Band gap, ionisation energy and electron affinity of films with (010) faces: calculated values

In the table, calculated values of the band gap, ionisation energy and electron affinity are given for 13 films with (010) faces. The calculations were performed with VASP at the SCAN level. The calculations were based on structures relaxed in advance with PBE.

```
crystal,crystal structure,film,band gap (eV),ionisation energy (eV),electron affinity (eV)
TiSiO4(010),Cmmm,15.9 Å,1.3,7.9,6.636
MgMnS2(010),Cm,7.3 Å,1.5,5.5,4.019
Si4SeO7(010),–,"9 Å, Se at the surface",1.0,6.0,4.929
AlGa2SbPN(010),–,"7 Å, Sb at the surface",1.7,5.3,3.621
TiSnO4(010),Cmmm,10.1 Å,1.9,7.5,5.570
Al2InAs3(010),Imm2,6.2 Å,0.4,5.4,4.981
Zn2Cd3TeSe4(010),Cm,6.5 Å,1.9,5.8,3.966
NbVO5(010),Cm,3.7 Å,2.5,7.2,4.696
Sc3InN4(010),P2_1/m,6.5 Å,1.1,4.3,3.151
NaAlO2(010),Pna2_1,10.6 Å,3.5,5.9,2.448
SiO2(010),–,"9 Å, O at the surface",2.1,6.9,4.814
SiGe2C3(010),Cm,9.6 Å,0.2,4.8,4.580
GeSnO4(010),Cmmm,10.0 Å,1.1,7.5,6.415
```

A higher ionisation energy is, in most cases, accompanied by a larger electron affinity. NaAlO2(010) goes against this: its ionisation energy is higher than that of SiGe2C3(010) (5.9 eV against 4.8 eV), yet its electron affinity is smaller (2.448 eV against 4.580 eV).

An exception is likewise recorded for NbVO5(010) relative to Al2InAs3(010). The higher ionisation energy belongs to NbVO5(010), at 7.2 eV against 5.4 eV, yet an electron affinity of 4.696 eV is obtained for NbVO5(010), which is smaller than the 4.981 eV of Al2InAs3(010). Averaged over the 7 crystals that contain oxygen, the ionisation energy is 7.0 eV. For the remaining crystals, the average is 5.2 eV. A pair with closely matching ionisation energies is formed by Si4SeO7(010) (6.0 eV) and NaAlO2(010) (5.9 eV). Their electron affinities are nevertheless clearly apart, at 4.929 eV and 2.448 eV. The extremes of the ionisation energy are given by TiSiO4(010) with 7.9 eV at the upper end and by Sc3InN4(010) with 4.3 eV at the lower end.